Using rev-vdW-DF2+U in VASP, the minimum direct gaps were calculated for 7 crystals of four elements, and the results are tabulated below. Each structure had first been relaxed with PBE. The mean atomic mass is not a calculated result but follows from the formula.

\begin{tabular}{lrrr}
\hline
crystal & structure & minimum direct gap (eV) & mean atomic mass (u) \\
\hline
Sc2TiSiO7 & Cm & 4.19 & 25.26 \\
ZrTi2Pb3O9 & Cmm2 & 2.96 & 63.50 \\
Sr3HfTi2O9 & P4/mmm & 2.65 & 45.41 \\
Sr3ZrTi2O9 & P4/mmm & 2.62 & 39.59 \\
Sr3Ti2PbO9 & P4/mmm & 1.28 & 47.32 \\
ZnCdSeS & I2\_12\_12\_1 & 1.07 & 72.21 \\
ZnCdTeSe & I2\_12\_12\_1 & 0.72 & 96.09 \\
\hline
\end{tabular}

On the whole, the mean atomic mass falls as the minimum direct gap rises. For ZrTi2Pb3O9 and Sr3ZrTi2O9 the order is different: ZrTi2Pb3O9 has the larger minimum direct gap (2.96 eV versus 2.62 eV), while its mean atomic mass (63.50 u) is higher than that of Sr3ZrTi2O9 (39.59 u). Sc2TiSiO7 has the largest minimum direct gap (4.19 eV), while ZnCdTeSe has the smallest minimum direct gap (0.72 eV).

Some of these crystals exist only on paper, and calculations like these do not show which of them can be made.